Below are the calculated maximum gap near the Fermi level, distance to the site's neighbours and change in volume per atom of 10 point defects in crystals that contain tantalum. The calculations used HSE06 as implemented in the unnamed code.

```
crystal,crystal structure,defect,max. gap near the Fermi level (eV),mean distance to neighbours (Å),change in volume (%)
ScTaO4,P2/c,25% Ir,2.1,1.962,-0.723
Ta2O5,Pmmn,12.5% Sb,3.8,1.974,-0.467
LiTaO3,R3c,"Sb-doped, cell of 70 atoms",5.5,1.978,-0.239
YTaO4,C2/c,"Mo-doped, cell of 24 atoms",2.2,1.864,-0.199
LaTaO4,Cmc2_1,"Nb-doped, cell of 24 atoms",4.8,1.983,-0.154
Ca2Ta2O7,Fd-3m,"S-doped, cell of 44 atoms",3.2,2.340,2.665
Ba2LaTaO6,R-3,"S-doped, cell of 30 atoms",4.0,2.556,3.416
TaGaO4,P2/c,"Se-doped, cell of 24 atoms",3.1,2.397,6.553
Sr2TaAlO6,Fm-3m,"Se-doped, cell of 40 atoms",4.6,2.415,7.327
Ba5Ta4O15,P-3m1,"Br-doped, cell of 24 atoms",4.0,2.573,7.684
```

- Of all the entries, Br-doped Ba5Ta4O15 reaches the largest change in volume per atom and ScTaO4 with 25% Ir the smallest, with 7.684 % and -0.723 % respectively.
- On the whole, distance to the site's neighbours and change in volume per atom rise together in this table: where the distance to the site's neighbours is larger, the change in volume per atom is mostly larger too.
- The tendency does not hold for Ta2O5 with 12.5% Sb and Mo-doped YTaO4. Although the distance to the site's neighbours of Ta2O5 with 12.5% Sb is larger (1.974 Å compared with 1.864 Å), its change in volume per atom of -0.467 % is smaller than the -0.199 % of Mo-doped YTaO4.
- For S-doped Ba2LaTaO6 and Br-doped Ba5Ta4O15, the distance to the site's neighbours is nearly equal (2.556 Å against 2.573 Å), whereas the change in volume per atom differs markedly (3.416 % against 7.684 %).